For 14 crystals of four elements, we calculated longitudinal speed of sound and shear modulus with PBEsol as implemented in the unnamed plane-wave code, and the results are collected below.

```
crystal,structure,longitudinal speed of sound (km/s),shear modulus (GPa)
Tl2BiSbTe4,C2/m,2.87,21.56
MgZnHgTe3,P3m1,3.25,14.93
NaZn2AlTe4,I-42m,3.40,11.49
LiAl2AgTe4,I-4,3.50,14.90
Mg2SiGeSe6,R3,4.56,26.70
Ga2In4As3P3,P3m1,4.57,31.95
SrHf2PbO6,Imm2,5.47,80.62
Zr2TiPdSi4,Pm,5.93,43.84
NbGa2SbO8,Cm,6.84,58.86
AlGa3InN5,R3m,7.11,89.64
TiVSi2Ge2,F222,7.18,116.20
V2Mo2Si7Ge,Cm,8.25,155.35
ZrTiVN3,P3m1,8.96,173.48
Ti2MoCN2,I4/mmm,9.24,190.35
```

Looking at the shear modulus, Ti2MoCN2 sits at the top with 190.35 GPa, while NaZn2AlTe4 is at the bottom with 11.49 GPa. The shear modulus and the longitudinal speed of sound tend to go up together: where the shear modulus is higher, the longitudinal speed of sound is mostly higher as well. The tendency does not hold for Tl2BiSbTe4 compared with NaZn2AlTe4. Although the shear modulus of Tl2BiSbTe4 is higher, at 21.56 GPa against 11.49 GPa, its longitudinal speed of sound of 2.87 km/s is lower than the 3.40 km/s of NaZn2AlTe4. Among the crystals that contain nitrogen, 3 in number, the mean shear modulus is 151.16 GPa. For the other crystals it is 52.40 GPa.